We begin with a table of 12 crystals that contain sulfur and their minimum direct gaps. The values come from calculations with HSE06, carried out in VASP. The crystal structures were relaxed beforehand with PBE+D3(BJ), a different method from the one used for these values. The column with the mean atomic mass is not calculated. Its values follow from the formula of each crystal.

| crystal | structure | mean atomic mass (u) | minimum direct gap (eV) |
|---|---|---|---|
| SiS2 | P4_2/nmc | 30.7 | 2.958 |
| ZrSeS | P-3m1 | 67.4 | 1.922 |
| AlS | P6_3mc | 29.5 | 3.219 |
| WMo2S6 | Cm | 63.1 | 1.471 |
| ScAuSeS | P3m1 | 88.2 | 0.672 |
| NbBiSe2S2 | Pm | 87.3 | 0.618 |
| W3MoSe2S6 | Cm | 83.1 | 2.073 |
| Pt2SnS6 | P-3m1 | 77.9 | 1.702 |
| TiS3 | P2_1/m | 36.0 | 1.166 |
| HfSnS4 | P-3m1 | 70.9 | 2.461 |
| Al4Se3S | P3m1 | 47.1 | 3.133 |
| ZrHfSe2S2 | Cm | 82.0 | 1.154 |

Of all the crystals listed, AlS has the largest minimum direct gap, at 3.219 eV. The smallest minimum direct gap belongs to NbBiSe2S2, at 0.618 eV. The minimum direct gap and the mean atomic mass tend to move in opposite directions: where the minimum direct gap is larger, the mean atomic mass is mostly lower. W3MoSe2S6 and TiS3 are one example that goes against this tendency. W3MoSe2S6 has the larger minimum direct gap (2.073 eV against 1.166 eV), but its mean atomic mass is higher: 83.1 u against 36.0 u. Although TiS3 and ZrHfSe2S2 differ little in minimum direct gap (1.166 eV against 1.154 eV), their mean atomic masses are clearly apart: 36.0 u against 82.0 u.